For 8 crystals of space group Fmm2 that contain phosphorus, the lattice parameter b and longitudinal speed of sound were calculated with PET-MAD-S 1.6 using UPET 0.3.1 and are given below.

| crystal | b (Å) | longitudinal speed of sound (km/s) |
|---|---|---|
| Al3InSb2P2 | 8.3754 | 5.055 |
| ScAl3Ga4P8 | 7.8129 | 6.240 |
| Sc3AlGa4P8 | 7.9073 | 5.777 |
| Ga2In2Sb3P | 8.7524 | 3.970 |
| AlIn3Sb2P2 | 8.6603 | 4.292 |
| GaIn3Sb2P2 | 8.6615 | 4.158 |
| Ga3InSb2P2 | 8.3571 | 4.480 |
| Ga2In2SbP3 | 8.2766 | 4.737 |

Crystals with a larger lattice parameter b mostly have a lower longitudinal speed of sound. Al3InSb2P2 does not follow this tendency: its lattice parameter b is larger than that of Ga3InSb2P2 (8.3754 Å compared with 8.3571 Å), yet its longitudinal speed of sound is higher (5.055 km/s compared with 4.480 km/s). Averaged over the 4 crystals that contain aluminium, the lattice parameter b is 8.1890 Å, compared with 8.5119 Å for the rest. Among these crystals, the lattice parameter b is largest for Ga2In2Sb3P, at 8.7524 Å, and smallest for ScAl3Ga4P8, at 7.8129 Å.